**Point defects in crystals that contain tellurium: change in volume per atom and distance to the site's neighbours**

The table below gives the change in volume per atom and distance to the site's neighbours of 9 point defects in crystals that contain tellurium, calculated with PBE+D3(BJ) in VASP 6.6.1.

```
crystal    crystal structure                                             defect  change in volume (%)  mean distance to neighbours (Å)
VMoTe2S2               P-6m2                                           12.5% As                 2.749                           2.4614
ZrTe2              CdI2 type    5.56% I, +1% biaxial strain in the (0001) plane                 0.686                           2.9710
Mo2TeSe3              Pmn2_1                         Nb-doped, cell of 24 atoms                 0.496                           2.6608
YBiTe3                   R3m  4.76% I, +0.8% biaxial strain in the (0001) plane                 0.066                           3.3690
Hf2Te3Se                P3m1                         Cl-doped, cell of 24 atoms                -0.381                           2.7196
MnBi2Te4                R-3m                         Cl-doped, cell of 28 atoms                -0.933                           2.7542
In4TeSeS2                R3m                         As-doped, cell of 32 atoms                -1.678                           2.6481
ZrSnTeS3                P3m1                         Al-doped, cell of 36 atoms                -2.550                           2.4675
As2Te3                  C2/m                                              25% O                -7.566                           2.7917
```

At 3.3690 Å, the distance to the site's neighbours of YBiTe3 with 4.76% I is the largest in the table. That of VMoTe2S2 with 12.5% As, at 2.4614 Å, is the smallest. In this table, the change in volume per atom and the distance to the site's neighbours do not appear to be related in any clear way. Of the crystals in the table, 3 contain sulfur. Their mean distance to the site's neighbours is 2.5257 Å, while that of the others is 2.8777 Å.